# The mean nearest-neighbour distance and density of states near the Fermi level of crystals that contain tungsten

For this exercise, the mean nearest-neighbour distance and density of states near the Fermi level of 17 crystals that contain tungsten were calculated with PBEsol, using VASP 6.6.1, and collected in the table below. Only the mean atomic mass was independent of the calculations, being fixed by the formula of each crystal.

```
crystal              mean nearest-neighbour distance (Å)  DOS within 0.2 eV of the Fermi level (states/eV per atom)  mean atomic mass (u)
AlWN2 (P-3m1)                                       2.06                                                       0.23                    60
TiAl3Co3W (R-3m)                                    2.59                                                       0.67                    61
WO2 (I4_1/amd)                                      1.98                                                       0.28                    72
TiCo6W (P-6m2)                                      2.44                                                       0.95                    73
W2MoSi3Ge3 (I4mm)                                   2.61                                                       0.18                    85
ZrHf2WN4 (P2/m)                                     2.21                                                       0.29                    86
ZrW2Si2 (I4/mmm)                                    2.50                                                       0.79                   103
W4N3 (I4/mmm)                                       2.12                                                       0.66                   111
MnCo2Ni2W5 (P4/mmm)                                 2.57                                                       1.17                   121
W3Mo5 (C2/m)                                        2.72                                                       0.52                   129
TaWMo3 (Cm)                                         2.71                                                       0.47                   131
W2Si (P-31m)                                        2.44                                                       0.41                   132
NbW (P2_1/m)                                        2.75                                                       0.62                   138
RuW (Pmma)                                          2.68                                                       1.04                   142
TaW3Mo2 (Cm)                                        2.73                                                       0.42                   154
AgPtW2 (Pmm2)                                       2.73                                                       0.53                   168
Ta2NbW3 (Cmmm)                                      2.77                                                       0.70                   168
```

The mean nearest-neighbour distance was largest for Ta2NbW3 and smallest for WO2, with values of 2.77 Å and 1.98 Å. Crystals with a higher mean atomic mass mostly had a larger mean nearest-neighbour distance as well, though the tendency was not strict. One exception was W4N3. Its mean atomic mass of 111 u was higher than the 61 u of TiAl3Co3W, but its mean nearest-neighbour distance of 2.12 Å was smaller than the 2.59 Å of TiAl3Co3W. Nearly equal mean atomic masses did not mean similar mean nearest-neighbour distances: WO2 and TiCo6W, at 72 u and 73 u, had mean nearest-neighbour distances of 1.98 Å and 2.44 Å.